## Computed values of elastic constant C44, lattice parameter a, Poisson's ratio and transverse speed of sound: crystals with the rock-salt structure

Calculations with PBEsol in VASP 6.6.1 gave the elastic constant C44, lattice parameter a, Poisson's ratio and transverse speed of sound shown here for 15 crystals with the rock-salt structure.

\begin{tabular}{lrrrr}
\hline
crystal & C44 (GPa) & a (Å) & Poisson's ratio & transverse speed of sound (km/s) \\
\hline
CoH & 129 & 3.648 & 0.27 & 3.944 \\
LiF & 62 & 4.003 & 0.21 & 4.474 \\
TaB & 130 & 4.563 & 0.24 & 3.592 \\
MnS & 35 & 4.950 & 0.20 & 3.129 \\
ZnS & 54 & 5.021 & 0.28 & 3.141 \\
NbGe & 24 & 5.199 & 0.33 & 2.727 \\
GeS & 36 & 5.337 & 0.20 & 3.429 \\
ZrGe & 24 & 5.414 & 0.32 & 2.712 \\
AgCl & 5 & 5.445 & 0.44 & 1.145 \\
SnP & 32 & 5.516 & 0.26 & 2.794 \\
RbF & 10 & 5.610 & 0.29 & 1.930 \\
AgBr & 7 & 5.673 & 0.41 & 1.238 \\
CsF & 8 & 5.957 & 0.32 & 1.514 \\
GdBi & 18 & 6.294 & 0.27 & 1.789 \\
EuTe & 16 & 6.372 & 0.23 & 1.930 \\
\hline
\end{tabular}

Where the transverse speed of sound is higher, the lattice parameter a is mostly smaller. An exception is EuTe: its transverse speed of sound is higher than that of AgCl (1.930 km/s against 1.145 km/s), but its lattice parameter a is larger (6.372 Å against 5.445 Å). Across the table, the lattice parameter a ranges from 3.648 Å for CoH to 6.372 Å for EuTe.